Band gaps for a set of crystals that contain scandium

The band gaps given here for 12 crystals that contain scandium are calculated values (PBE, Quantum ESPRESSO 7.5). The structures used in these calculations had previously been relaxed with r2SCAN. Values of the mean atomic mass were obtained from the formula, not from the calculations.

| crystal | structure | band gap (eV) | mean atomic mass (u) |
|---|---|---|---|
| Sc2GeTe3Se | Imm2 | 0.16 | 89.2 |
| ScTaPb2O6 | Fm-3m | 2.63 | 73.6 |
| ScTaPb2O6 | P4/mmm | 2.13 | 73.6 |
| ScNbPb2O6 | Pmm2 | 2.40 | 64.8 |
| LaScAg2O4 | P2/m | 2.45 | 58.0 |
| LaScTa2O8 | P2 | 4.02 | 56.1 |
| YScTa2O8 | P2 | 4.23 | 52.0 |
| ScTaO4 | P2/c | 4.16 | 48.3 |
| La2ScAlO6 | I4/m | 3.55 | 44.6 |
| YScAlN3 | Imm2 | 0.56 | 33.8 |
| ScN | rock salt | 0.00 | 29.5 |
| Sc2BN3 | P6_3mc | 2.12 | 23.8 |

The mean atomic mass and the band gap show no systematic relation here. The band gap ranges from 0.00 eV for ScN to 4.23 eV for YScTa2O8. Grouping the table by whether the crystals contain oxygen gives a mean band gap of 3.20 eV for those 8 crystals and 0.71 eV for the others.